This entry collects 6 sheets that contain selenium. For each one I list the electron affinity and minimum direct gap, calculated in PySCF at the WC level. Geometries: relaxed earlier with PBE+D3(BJ), then kept fixed for these calculations.

| crystal | form | electron affinity (eV) | minimum direct gap (eV) |
|---|---|---|---|
| WSe2 | 2 layers | 3.7 | 1.631 |
| HfSe2 | 2 layers | 5.2 | 1.405 |
| PtSe2 | parallel, Se over a deeper Se | 4.6 | 0.780 |
| TiSe2 | single layer | 5.6 | 0.768 |
| PtSnSe4 | 2 layers | 4.6 | 0.899 |
| MoSe2 | single layer | 3.8 | 1.571 |

Of all rows, WSe2 shows the largest minimum direct gap, at 1.631 eV. The smallest minimum direct gap belongs to TiSe2, at 0.768 eV. Where the electron affinity is larger, the minimum direct gap is usually smaller. The rule is not strict. HfSe2 and PtSe2 do not fit the trend: electron affinity 5.2 eV against 4.6 eV, yet minimum direct gap 1.405 eV against 0.780 eV, so the minimum direct gap of HfSe2 is larger.